# Films with (0001) faces and their mean nearest-neighbour distance and surface energy

The table we put together listed the mean nearest-neighbour distance and surface energy of 11 films with (0001) faces, all calculated with EAM in LAMMPS 22 Jul 2025.

| crystal | crystal structure | film | mean nearest-neighbour distance (Å) | surface energy (J/m²) |
|---|---|---|---|---|
| Fe2Ni(0001) | P-3m1 | 9.8 Å | 2.42 | 1.9 |
| Al3Ni2(0001) | P-3m1 | 9.7 Å | 2.43 | 1.4 |
| Al3Cu2(0001) | P-3m1 | 5.0 Å | 2.45 | 1.0 |
| Co(0001) | hcp | 6.0 Å | 2.46 | 2.4 |
| Cu(0001) | hcp | 10.6 Å | 2.55 | 1.8 |
| WMo3(0001) | R-3m | 3.6 Å | 2.59 | 2.9 |
| Ru(0001) | hcp | 17.2 Å | 2.66 | 3.0 |
| Re(0001) | P6_3/mmc | 15.7 Å | 2.73 | 2.2 |
| Zr2Ta3(0001) | R-3m | 4.9 Å | 2.78 | 1.9 |
| Ag(0001) | hcp | 9.7 Å | 2.87 | 0.9 |
| ZrTi3(0001) | P6_3/mmc | 9.4 Å | 2.96 | 1.4 |

Here surface energy did not follow mean nearest-neighbour distance in either direction in any clear way. Al3Cu2(0001) had a mean nearest-neighbour distance of 2.45 Å and Co(0001) one of 2.46 Å, nearly equal, yet the surface energy of Al3Cu2(0001) was 1.0 J/m² and that of Co(0001) was 2.4 J/m². For mean nearest-neighbour distance, the range ran from 2.42 Å for Fe2Ni(0001) up to 2.96 Å for ZrTi3(0001).